This section reports calculated values of the volume per atom, band gap, longitudinal speed of sound and elastic constant C12 for 14 crystals of space group R-3m. All calculations were carried out in VASP 6.6.1 at the PBE level.

| crystal | volume per atom (Å³) | band gap (eV) | longitudinal speed of sound (km/s) | C12 (GPa) |
|---|---|---|---|---|
| Sc3AlN4 | 10.77 | 0.25 | 9.763 | 117.55 |
| CsS2O6 | 11.51 | 0.75 | 6.574 | 48.13 |
| Y2ScInN4 | 13.49 | 0.84 | 7.048 | 98.71 |
| AgHF2 | 14.87 | 1.66 | 3.286 | 31.55 |
| Al2AsP | 17.45 | 0.00 | 6.392 | 59.31 |
| Na2HCl | 19.04 | 3.97 | 4.620 | 16.26 |
| GaP | 21.00 | 0.81 | 5.846 | 36.81 |
| SiGe | 21.93 | 0.38 | 6.229 | 37.36 |
| CaGe2 | 24.03 | 0.00 | 4.646 | 31.61 |
| PtPb3S8 | 26.27 | 0.26 | 3.107 | 15.30 |
| KSbS2 | 26.61 | 0.96 | 4.528 | 20.57 |
| KBiS2 | 27.87 | 1.44 | 3.844 | 20.58 |
| LiBiTe2 | 29.98 | 1.08 | 2.870 | 18.57 |
| CsRbBr2 | 46.82 | 4.21 | 2.354 | 6.32 |

The highest elastic constant C12 in the table belongs to Sc3AlN4 (117.55 GPa), whereas the lowest elastic constant C12 is found for CsRbBr2 (6.32 GPa). Ordering the crystals by longitudinal speed of sound shows that the elastic constant C12 mostly follows. Those with a higher longitudinal speed of sound usually have a higher elastic constant C12. The trend does not hold for all pairs. The longitudinal speed of sound of Na2HCl is higher than that of AgHF2 (4.620 km/s against 3.286 km/s), but its elastic constant C12 is lower (16.26 GPa against 31.55 GPa).

As is usual for PBE, the calculated band gaps are expected to be smaller than measured ones.